### Crystals that contain arsenic: minimum direct gap, maximum zone-centre phonon frequency without LO shift and mean nearest-neighbour distance

I calculated the minimum direct gap, maximum zone-centre phonon frequency without LO shift and mean nearest-neighbour distance of 12 crystals that contain arsenic with HSE06, running the unnamed code, and set out the values in the table below.

```json
[
  {"crystal": "ScZnAsSe (R3m)", "minimum direct gap (eV)": 2.65, "max. phonon at Γ, no LO shift (cm⁻¹)": 273, "mean nearest-neighbour distance (Å)": 2.51},
  {"crystal": "Ga3AsN2 (Cmc2_1)", "minimum direct gap (eV)": 2.32, "max. phonon at Γ, no LO shift (cm⁻¹)": 618, "mean nearest-neighbour distance (Å)": 2.05},
  {"crystal": "Al5InAs6 (C222)", "minimum direct gap (eV)": 2.13, "max. phonon at Γ, no LO shift (cm⁻¹)": 387, "mean nearest-neighbour distance (Å)": 2.47},
  {"crystal": "CaSiAs2 (I-42d)", "minimum direct gap (eV)": 2.09, "max. phonon at Γ, no LO shift (cm⁻¹)": 423, "mean nearest-neighbour distance (Å)": 2.49},
  {"crystal": "Al2CuAsS2 (I-4m2)", "minimum direct gap (eV)": 2.02, "max. phonon at Γ, no LO shift (cm⁻¹)": 461, "mean nearest-neighbour distance (Å)": 2.33},
  {"crystal": "BeCdSi2As4 (I-4)", "minimum direct gap (eV)": 1.84, "max. phonon at Γ, no LO shift (cm⁻¹)": 481, "mean nearest-neighbour distance (Å)": 2.36},
  {"crystal": "MgSiAs2 (I-42d)", "minimum direct gap (eV)": 1.81, "max. phonon at Γ, no LO shift (cm⁻¹)": 402, "mean nearest-neighbour distance (Å)": 2.42},
  {"crystal": "ZnCdSi2As4 (I-4)", "minimum direct gap (eV)": 1.66, "max. phonon at Γ, no LO shift (cm⁻¹)": 401, "mean nearest-neighbour distance (Å)": 2.41},
  {"crystal": "GaAs (zinc blende)", "minimum direct gap (eV)": 1.27, "max. phonon at Γ, no LO shift (cm⁻¹)": 268, "mean nearest-neighbour distance (Å)": 2.46},
  {"crystal": "CaCuAs (P6_3/mmc)", "minimum direct gap (eV)": 1.19, "max. phonon at Γ, no LO shift (cm⁻¹)": 249, "mean nearest-neighbour distance (Å)": 2.66},
  {"crystal": "ZnBiAsSe (R3m)", "minimum direct gap (eV)": 0.63, "max. phonon at Γ, no LO shift (cm⁻¹)": 231, "mean nearest-neighbour distance (Å)": 2.56},
  {"crystal": "ZnSnAsP (R3m)", "minimum direct gap (eV)": 0.55, "max. phonon at Γ, no LO shift (cm⁻¹)": 337, "mean nearest-neighbour distance (Å)": 2.47}
]
```

By and large, mean nearest-neighbour distance and maximum zone-centre phonon frequency without LO shift run against each other in this table. I note an exception in CaSiAs2 and GaAs. Although CaSiAs2 has a larger mean nearest-neighbour distance (2.49 Å) than GaAs (2.46 Å), its maximum zone-centre phonon frequency without LO shift of 423 cm⁻¹ is higher than the 268 cm⁻¹ found for GaAs.